Calculated Fermi velocity and density of states near the Fermi level for a set of crystals that contain vanadium

For 7 crystals that contain vanadium, the Fermi velocity and density of states near the Fermi level given below were computed with Quantum ESPRESSO at the r2SCAN level. Structural relaxation preceded the present calculations and was carried out with PBE. Values of the mean atomic mass follow from the formula of each crystal and are not calculation results.

```
crystal  structure  mean atomic mass (u)  mean Fermi velocity (×10⁵ m/s)  DOS within 0.2 eV of the Fermi level (states/eV per atom)
V2H           C2/m                  34.3                            3.48                                                       0.69
VAl         P4/mmm                  39.0                            3.92                                                       0.63
VSi           Amm2                  39.5                            4.70                                                       0.51
VMoC2       P4/mmm                  42.7                            5.60                                                       0.54
VZn2Al      P4/mmm                  52.2                            4.84                                                       0.31
YVCoAu        Amm2                  98.9                            2.57                                                       0.63
TaV         P2_1/m                 115.9                            3.24                                                       1.48
```

With some exceptions, the crystals with a higher Fermi velocity show a lower density of states near the Fermi level. One departure from the trend concerns V2H and YVCoAu: the Fermi velocity of V2H is higher (3.48 ×10⁵ m/s versus 2.57 ×10⁵ m/s), yet its density of states near the Fermi level (0.69 states/eV per atom) is higher than that of YVCoAu (0.63 states/eV per atom). The density of states near the Fermi level ranges from 0.31 states/eV per atom for VZn2Al to 1.48 states/eV per atom for TaV.